# Change in volume per atom, distance to the site's neighbours and substitution energy of lanthanum-doped crystals

We tabulate the change in volume per atom, distance to the site's neighbours and substitution energy for 9 lanthanum-doped crystals. Every entry was calculated. The method is r2SCAN, and the program is VASP.

```
crystal,crystal structure,defect,change in volume (%),mean distance to neighbours (Å),substitution energy (eV)
SrPd5,P6/mmm,"La-doped, cell of 36 atoms",-0.129,3.34,-1.4
YAl2,cubic Laves,"La-doped, cell of 24 atoms",1.396,3.33,0.4
YC2,I4/mmm,"La-doped, cell of 24 atoms",2.852,2.72,0.4
SrPd2Ge2,I4/mmm,"La-doped, cell of 25 atoms",-0.495,3.41,-0.7
Sr2ZrTiO6,I4/m,"La-doped, cell of 30 atoms",0.316,2.81,-0.3
YAlO3,Imma,"La-doped, cell of 40 atoms",1.062,2.43,0.2
CaSi2,R-3m,"La-doped, cell of 24 atoms",0.476,3.11,-0.3
YGa3,Cu3Au type,"La-doped, cell of 32 atoms",1.892,3.07,0.4
BaScGeH,P-6m2,"La-doped, cell of 32 atoms",-2.151,2.55,0.0
```

The substitution energy mostly grows with the change in volume per atom. A few crystals may break this pattern. An exception: La-doped SrPd5 has a change in volume per atom of -0.129 %, above the -2.151 % of La-doped BaScGeH. Its substitution energy, -1.4 eV, is lower than the 0.0 eV of La-doped BaScGeH. 4 crystals contain yttrium. Their mean change in volume per atom is 1.800 %. The mean for the others is -0.397 %. La-doped YC2 has the largest change in volume per atom in the table, at 2.852 %. La-doped BaScGeH has the smallest, at -2.151 %.